The density and volume per atom of 11 crystals that contain phosphorus appear in the table that follows. They come from calculations with GFN1-xTB, carried out in tblite 0.8.0. The mean atomic mass column is obtained from the formula alone, not from the computed results.

| crystal | structure | density (g/cm³) | mean atomic mass (u) | volume per atom (Å³) |
|---|---|---|---|---|
| B7SbP8 | Pmm2 | 2.762 | 28 | 16.7 |
| Al6As5P | Cm | 3.639 | 47 | 21.6 |
| AlGa3As2P2 | Cm | 4.094 | 56 | 22.7 |
| AlGa3As2P2 | Fmm2 | 4.097 | 56 | 22.7 |
| InP | P4_2/mnm | 4.273 | 73 | 28.3 |
| Al2Ga4SbAs3P2 | Cm | 4.383 | 62 | 23.4 |
| AlIn3SbP3 | Cm | 4.599 | 73 | 26.5 |
| Ga6As5P | Cm | 4.796 | 69 | 23.8 |
| In5As3P2 | Cm | 5.216 | 86 | 27.4 |
| In4BiP3 | P-43m | 5.270 | 95 | 30.0 |
| In4SbAs2P | Aem2 | 5.435 | 95 | 29.1 |

Of all the crystals listed, In4SbAs2P has the highest density (5.435 g/cm³) and B7SbP8 the lowest (2.762 g/cm³). As a general tendency, where the density is higher, the mean atomic mass is higher too. Compare Ga6As5P with InP. The density of Ga6As5P is higher (4.796 g/cm³ against 4.273 g/cm³), while its mean atomic mass is lower (69 u against 73 u). Even with its heavier atoms, InP is less dense than Ga6As5P. This is explained entirely by the volume per atom, 28.3 Å³ for InP compared with 23.8 Å³ for Ga6As5P, because density equals mean atomic mass over volume per atom.